**Computed basal-plane product of resistivity and mean free path and density in a set of crystals that contain copper**

The table below lists basal-plane product of resistivity and mean free path and density for 13 crystals that contain copper, calculated with r2SCAN in VASP 6.6.1.

| crystal | basal-plane product of resistivity and mean free path (×10⁻¹⁶ Ω m²) | density (g/cm³) |
|---|---|---|
| CuAu (P4/mmm) | 7.765 | 14.9 |
| LiCu (P4/mmm) | 8.018 | 4.7 |
| Cu2AgAu (I4/mmm) | 8.319 | 12.4 |
| TiCuPtW (P4mm) | 8.682 | 13.7 |
| TiTaCu2 (P-6m2) | 9.512 | 10.0 |
| LaCu2 (P6/mmm) | 9.987 | 7.1 |
| AlCu (P4/mmm) | 10.464 | 5.8 |
| Al4CuIr (I422) | 10.628 | 6.7 |
| TaCuRhRu (P4mm) | 13.205 | 13.1 |
| Ta2CuRu (P4mm) | 13.990 | 14.2 |
| AlCuPt2 (I4/mmm) | 14.188 | 14.5 |
| AlCuPd2 (I4/mmm) | 14.221 | 9.3 |
| LiCu2P2 (I4/mmm) | 17.599 | 4.6 |

Within this set, the density gives no clear indication of the basal-plane product of resistivity and mean free path.